### Formation energy, mean nearest-neighbour distance and effective electron mass across crystals that contain nitrogen

Below are the formation energy, mean nearest-neighbour distance and effective electron mass of 6 crystals that contain nitrogen, all computed with PBE using GPAW.

| crystal | structure | formation energy (eV/atom) | mean nearest-neighbour distance (Å) | electron mass (mₑ) |
|---|---|---|---|---|
| Hf3Si3N8 | Imm2 | -0.98 | 1.8856 | 0.462 |
| YBe2N2Cl | P-6m2 | -0.95 | 2.0141 | 1.061 |
| Zr3SiGe2N8 | C2 | -0.75 | 1.8734 | 0.597 |
| CaMgHN | I-4m2 | -0.57 | 2.2607 | 0.424 |
| Sr2InSbN4 | C2/m | -0.12 | 2.3358 | 0.128 |
| Si2Ge3SnN8 | R-3m | -0.07 | 1.8877 | 0.335 |

- At 1.061 mₑ, the effective electron mass of YBe2N2Cl is the largest in the table. At 0.128 mₑ, that of Sr2InSbN4 is the smallest.
- In most cases, a crystal with a larger effective electron mass has a lower formation energy.
- YBe2N2Cl goes against this: its effective electron mass is larger than that of Hf3Si3N8 (1.061 mₑ against 0.462 mₑ), yet its formation energy is higher (-0.95 eV/atom against -0.98 eV/atom).